**Exercise: density and mean nearest-neighbour distance for a set of crystals that contain sulfur**

The density and mean nearest-neighbour distance of 6 crystals that contain sulfur appear in the table that follows. They come from calculations with rSCAN, carried out in VASP.

```
crystal  structure  density (g/cm³)  mean nearest-neighbour distance (Å)
Sn2SeS      P4/mmm              5.6                                2.955
CdPbTeS     P4/mmm              7.1                                2.913
Cd2TeS        P3m1              5.3                                2.622
Zn3HgS4      P-4m2              5.2                                2.365
ZnS         P6_3mc              4.1                                2.329
LiGaS2       I-42d              2.9                                2.316
```

- At one end of the range of densities stands CdPbTeS, with 7.1 g/cm³. At the other end is LiGaS2, with 2.9 g/cm³.
- The mean nearest-neighbour distance and the density broadly rise together: the crystals with a larger mean nearest-neighbour distance are, for the most part, those with a higher density.
- This does not hold for every pair. Although the mean nearest-neighbour distance of Sn2SeS (2.955 Å) is larger than that of CdPbTeS (2.913 Å), the density of Sn2SeS is lower: 5.6 g/cm³ against 7.1 g/cm³.